We calculated the longitudinal speed of sound, elastic constant C44 and Debye temperature of 21 crystals with the zinc-blende structure with PBEsol. The runs were done in Quantum ESPRESSO. The table shows the results.

| crystal | longitudinal speed of sound (km/s) | C44 (GPa) | elastic Debye temperature (K) |
|---|---|---|---|
| AgBr | 2.781 | 6 | 93.47 |
| LiBr | 3.144 | 9 | 166.98 |
| AuI | 2.585 | 10 | 95.52 |
| LiCl | 4.563 | 12 | 263.90 |
| CuCl | 4.223 | 15 | 195.26 |
| MgTe | 3.707 | 16 | 182.69 |
| CuBr | 3.614 | 18 | 179.30 |
| CdTe | 3.250 | 20 | 160.16 |
| GaBi | 3.106 | 28 | 178.24 |
| ZnTe | 3.828 | 32 | 224.78 |
| ZnSe | 4.418 | 40 | 273.55 |
| ZrC | 6.120 | 51 | 340.74 |
| AlAs | 5.818 | 51 | 381.79 |
| TiC | 7.525 | 56 | 426.85 |
| ZnO | 5.909 | 63 | 383.51 |
| BeSe | 5.920 | 67 | 452.95 |
| TaC | 5.449 | 86 | 368.72 |
| FeN | 7.973 | 112 | 565.53 |
| SnC | 6.091 | 119 | 471.59 |
| BAs | 7.731 | 149 | 678.13 |
| SiC | 12.098 | 244 | 1146.71 |

The elastic constant C44 is highest for SiC (244 GPa) and lowest for AgBr (6 GPa). The Debye temperature and the elastic constant C44 tend to rise together. A higher Debye temperature mostly goes with a higher elastic constant C44. The tendency does not hold for LiCl and GaBi. The Debye temperature of LiCl is higher (263.90 K, against 178.24 K for GaBi). Its elastic constant C44 is lower (12 GPa, against 28 GPa). The trend likewise fails for CuCl and CdTe. With 195.26 K, CuCl has a higher Debye temperature than CdTe at 160.16 K. But CuCl has a lower elastic constant C44: 15 GPa against 20 GPa.